## Computed distance to the site's neighbours and density of states near the Fermi level for point defects in crystals that contain nickel

For 9 point defects in crystals that contain nickel, distance to the site's neighbours and density of states near the Fermi level were calculated with rSCAN, using VASP. The results are tabulated below.

```json
[
  {"crystal": "Al2NiRu", "crystal structure": "P4mm", "defect": "16.7% Sn", "mean distance to neighbours (Å)": 2.8173, "DOS within 0.4 eV of the Fermi level (states/eV per atom)": 0.39},
  {"crystal": "NiPt3Si4", "crystal structure": "Pm", "defect": "25% Sb", "mean distance to neighbours (Å)": 2.7654, "DOS within 0.4 eV of the Fermi level (states/eV per atom)": 0.30},
  {"crystal": "Ni5Pt3Si2Ge2", "crystal structure": "P3m1", "defect": "11.1% Zn", "mean distance to neighbours (Å)": 2.7464, "DOS within 0.4 eV of the Fermi level (states/eV per atom)": 0.33},
  {"crystal": "CoNiSi4", "crystal structure": "R-3m", "defect": "25% Sn", "mean distance to neighbours (Å)": 2.7123, "DOS within 0.4 eV of the Fermi level (states/eV per atom)": 0.25},
  {"crystal": "In5Ni6Cu", "crystal structure": "Pmm2", "defect": "20% Pb", "mean distance to neighbours (Å)": 2.5909, "DOS within 0.4 eV of the Fermi level (states/eV per atom)": 0.46},
  {"crystal": "FeCo4Ni", "crystal structure": "P3m1", "defect": "25% Ga, +1% biaxial strain in the (0001) plane", "mean distance to neighbours (Å)": 2.5165, "DOS within 0.4 eV of the Fermi level (states/eV per atom)": 0.77},
  {"crystal": "CoNi2RuSi8", "crystal structure": "P2/m", "defect": "Zn-doped, cell of 24 atoms", "mean distance to neighbours (Å)": 2.4805, "DOS within 0.4 eV of the Fermi level (states/eV per atom)": 0.25},
  {"crystal": "LaNi2As2", "crystal structure": "P4/nmm", "defect": "25% Si", "mean distance to neighbours (Å)": 2.4055, "DOS within 0.4 eV of the Fermi level (states/eV per atom)": 0.50},
  {"crystal": "LuNi2B2C", "crystal structure": "I4/mmm", "defect": "25% Al", "mean distance to neighbours (Å)": 2.2125, "DOS within 0.4 eV of the Fermi level (states/eV per atom)": 0.32}
]
```

Al2NiRu with 16.7% Sn has the largest distance to the site's neighbours, 2.8173 Å. LuNi2B2C with 25% Al has the smallest, 2.2125 Å. The table gives no clear connection between distance to the site's neighbours and density of states near the Fermi level.